## The maximum shift of a host atom, defect formation energy and outward shift of the neighbours of point defects in crystals that contain niobium

For 10 point defects in crystals that contain niobium, the table gives the maximum shift of a host atom, defect formation energy and outward shift of the neighbours. The values come from calculations with PET-MAD-S 1.6, carried out in UPET.

```
crystal	crystal structure	defect	max. shift of a host atom (Å)	defect formation energy (eV)	mean outward shift of neighbours (Å)
TaNb2N3	P-6m2	Ta vacancy, cell of 23 atoms	0.11	3.2	0.1
TaNb7N8	Fmm2	Nb vacancy (site 1 of 4), cell of 31 atoms	0.12	2.9	0.1
Ta5NbN6	P-6	Ta vacancy (site 3 of 4), cell of 35 atoms	0.12	3.5	0.1
Hf3Nb5N8	Pmm2	Nb vacancy (site 3 of 4), cell of 31 atoms	0.09	2.2	0.1
Nb6BiSb	Pm-3	Bi-on-Nb antisite, cell of 32 atoms	0.15	2.9	0.1
TiTa3Nb2C3	Cm	C vacancy (next to 1 Nb and 5 Ta), cell of 26 atoms	0.05	2.7	0.0
NbP	I4_1md	P vacancy, cell of 35 atoms	0.05	3.9	0.0
Ti2NbAl5	Pmm2	Nb-on-Al antisite (site 2 of 5), cell of 32 atoms	0.09	1.0	0.0
Nb2W	P-3m1	W-on-Nb antisite, +1% biaxial strain in the (0001) plane, cell of 27 atoms	0.04	-0.1	0.0
TaNbCN	R3m	C-on-N antisite, cell of 28 atoms	0.07	1.0	-0.1
```

- At 0.15 Å, the maximum shift of a host atom of the Bi-on-Nb antisite in Nb6BiSb is the largest in the table. At the other end stands the W-on-Nb antisite in Nb2W, with 0.04 Å.
- On the whole, the crystals with the larger maximum shift of a host atom are also those with the larger outward shift of the neighbours.
- The C-on-N antisite in TaNbCN and the W-on-Nb antisite in Nb2W form an exception. The maximum shift of a host atom of the C-on-N antisite in TaNbCN (0.07 Å) is larger than that of the W-on-Nb antisite in Nb2W (0.04 Å). Even so, the outward shift of the neighbours of the C-on-N antisite in TaNbCN (-0.1 Å) is smaller than that of the W-on-Nb antisite in Nb2W (0.0 Å).

The defects are neutral. Their energies refer to atoms exchanged with the pure elements.